Each row of the table is one of 15 films that contain magnesium. The columns hold mean nearest-neighbour distance and band gap. These were obtained from calculations with PBE in the unnamed plane-wave code.

| crystal | crystal structure | film | mean nearest-neighbour distance (Å) | band gap (eV) |
|---|---|---|---|---|
| MgSiO3(001) | C2/m | 11.1 Å | 1.7026 | 2.6 |
| MgZn2CdO4(010) | Amm2 | 8.0 Å | 1.8542 | 0.0 |
| MgZnCdO3(11-20) | P3m1 | 4.7 Å | 1.9414 | 1.1 |
| Mg2SnO4(100) | Pbam | 7.8 Å | 2.0020 | 1.7 |
| MgS2(11-20) | R-3m | 21.9 Å | 2.2621 | 1.0 |
| MgZn3Se2S2(11-20) | P3m1 | 6.0 Å | 2.3671 | 2.4 |
| MgZnSe2(11-20) | R3m | 12.4 Å | 2.4791 | 2.0 |
| MgCdSe2(11-20) | R3m | 8.6 Å | 2.5705 | 1.9 |
| Ca2MgZn3Sb4(10-11) | – | 14 Å, Mg at the surface | 2.8047 | 0.5 |
| MgAl(11-20) | R-3m | 9.2 Å | 2.8831 | 0.0 |
| Mg3ZnIn2(010) | P-62m | 5.0 Å | 2.9882 | 0.0 |
| MgIn3Cd2(10-10) | – | 10 Å, Cd at the surface | 3.0763 | 0.0 |
| MgPb(11-20) | R-3m | 8.9 Å | 3.1199 | 0.0 |
| MgIn5(10-10) | P-62m | 20.2 Å | 3.2334 | 0.0 |
| LaMg(110) | CsCl type | 8.4 Å | 3.3741 | 0.0 |

The band gap and the mean nearest-neighbour distance mostly move in opposite directions. Where the band gap is larger, the mean nearest-neighbour distance is usually smaller. Compare MgCdSe2(11-20) with MgZn2CdO4(010). The band gap is 1.9 eV for MgCdSe2(11-20) and 0.0 eV for MgZn2CdO4(010), so it is larger for MgCdSe2(11-20). The mean nearest-neighbour distance is 2.5705 Å for MgCdSe2(11-20) and 1.8542 Å for MgZn2CdO4(010), which is larger for MgCdSe2(11-20). The comparison of MgZn3Se2S2(11-20) with MgZnCdO3(11-20) gives another exception. MgZn3Se2S2(11-20) reaches the larger band gap of the two, with 2.4 eV for MgZn3Se2S2(11-20) and 1.1 eV for MgZnCdO3(11-20). For mean nearest-neighbour distance, the value of MgZn3Se2S2(11-20) is larger, with 2.3671 Å for MgZn3Se2S2(11-20) and 1.9414 Å for MgZnCdO3(11-20).